**Effective hole mass and effective electron mass for crystals that contain indium**

Listed below are 6 crystals that contain indium with their effective hole mass and effective electron mass, all calculated with r2SCAN+D3(BJ)-ATM in the unnamed plane-wave code. Prior to these calculations, PBE was used to relax the structures.

| crystal | structure | hole mass (mₑ) | electron mass (mₑ) |
|---|---|---|---|
| In8TeSeS6 | Cm | 0.9 | 0.452 |
| MgAlInO4 | R3m | 2.7 | 0.322 |
| Cs3K9In2As6 | Pm | 2.2 | 0.187 |
| K6InAs3 | P2_1/m | 2.0 | 0.181 |
| Al2GaIn2P5 | Pm | 0.3 | 0.167 |
| AlGaIn3P5 | Pm | 0.2 | 0.118 |

Crystals with a larger effective electron mass mostly have a larger effective hole mass as well, though not without exceptions. For In8TeSeS6 (effective electron mass 0.452 mₑ, effective hole mass 0.9 mₑ) and Cs3K9In2As6 (effective electron mass 0.187 mₑ, effective hole mass 2.2 mₑ), the tendency fails: the larger effective electron mass belongs to In8TeSeS6, yet its effective hole mass is smaller. Among all entries, In8TeSeS6 shows the largest effective electron mass (0.452 mₑ) and AlGaIn3P5 the smallest (0.118 mₑ).